# Computed distance to the site's neighbours and change in volume per atom of bismuth-doped crystals

The table lists the distance to the site's neighbours and change in volume per atom of 17 bismuth-doped crystals, which we calculate with PET-OMat-S+D3(BJ) in UPET 0.3.1.

```json
[
  {"crystal": "PbI2", "crystal structure": "P6_3mc", "defect": "Bi-doped, cell of 24 atoms", "mean distance to neighbours (Å)": 3.13, "change in volume (%)": -0.686},
  {"crystal": "Hf2Sn2Se5S3", "crystal structure": "Pm", "defect": "Bi-doped, cell of 24 atoms", "mean distance to neighbours (Å)": 3.05, "change in volume (%)": 4.198},
  {"crystal": "SnS2", "crystal structure": "CdI2 type", "defect": "Bi-doped, cell of 27 atoms", "mean distance to neighbours (Å)": 2.96, "change in volume (%)": 2.781},
  {"crystal": "MoTe4Br", "crystal structure": "P-1", "defect": "Bi-doped, cell of 24 atoms", "mean distance to neighbours (Å)": 2.96, "change in volume (%)": 1.101},
  {"crystal": "HfSeS", "crystal structure": "P3m1", "defect": "Bi-doped, +1.5% biaxial strain in the (0001) plane, cell of 27 atoms", "mean distance to neighbours (Å)": 2.94, "change in volume (%)": 1.840},
  {"crystal": "GaIn3TeSe3", "crystal structure": "P3m1", "defect": "Bi-doped, cell of 32 atoms", "mean distance to neighbours (Å)": 2.93, "change in volume (%)": -0.386},
  {"crystal": "W4TeSe4S3", "crystal structure": "P3m1", "defect": "Bi-doped, cell of 36 atoms", "mean distance to neighbours (Å)": 2.86, "change in volume (%)": 1.226},
  {"crystal": "SnSe2", "crystal structure": "P6_3mc", "defect": "Bi-doped, −3% biaxial strain in the (0001) plane, cell of 24 atoms", "mean distance to neighbours (Å)": 2.81, "change in volume (%)": 0.577},
  {"crystal": "MoSe2", "crystal structure": "P6_3/mmc", "defect": "Bi-doped, −3% biaxial strain in the (0001) plane, cell of 24 atoms", "mean distance to neighbours (Å)": 2.79, "change in volume (%)": 2.487},
  {"crystal": "Hf3TiSe3S5", "crystal structure": "P3m1", "defect": "Bi-doped, cell of 48 atoms", "mean distance to neighbours (Å)": 2.74, "change in volume (%)": 2.513},
  {"crystal": "Hf5Se4S6", "crystal structure": "P3m1", "defect": "Bi-doped, cell of 45 atoms", "mean distance to neighbours (Å)": 2.74, "change in volume (%)": 1.171},
  {"crystal": "ZrSnSeS3", "crystal structure": "P3m1", "defect": "Bi-doped, cell of 24 atoms", "mean distance to neighbours (Å)": 2.72, "change in volume (%)": 1.579},
  {"crystal": "Ga4TeSe2S", "crystal structure": "R3m", "defect": "Bi-doped, cell of 32 atoms", "mean distance to neighbours (Å)": 2.69, "change in volume (%)": 2.599},
  {"crystal": "Y2Si2O7", "crystal structure": "P2_1/m", "defect": "Bi-doped, cell of 44 atoms", "mean distance to neighbours (Å)": 2.31, "change in volume (%)": 1.560},
  {"crystal": "Ca2Nb2O7", "crystal structure": "Fd-3m", "defect": "Bi-doped, cell of 44 atoms", "mean distance to neighbours (Å)": 2.28, "change in volume (%)": 0.277},
  {"crystal": "PbO2", "crystal structure": "Pa-3", "defect": "Bi-doped, cell of 48 atoms", "mean distance to neighbours (Å)": 2.17, "change in volume (%)": 0.151},
  {"crystal": "Ba2HfTiO6", "crystal structure": "Fm-3m", "defect": "Bi-doped, cell of 40 atoms", "mean distance to neighbours (Å)": 2.14, "change in volume (%)": 3.736}
]
```

The distance to the site's neighbours is largest for Bi-doped PbI2, at 3.13 Å, and smallest for Bi-doped Ba2HfTiO6, at 2.14 Å. The distance to the site's neighbours does not follow the change in volume per atom in any clear way across these crystals.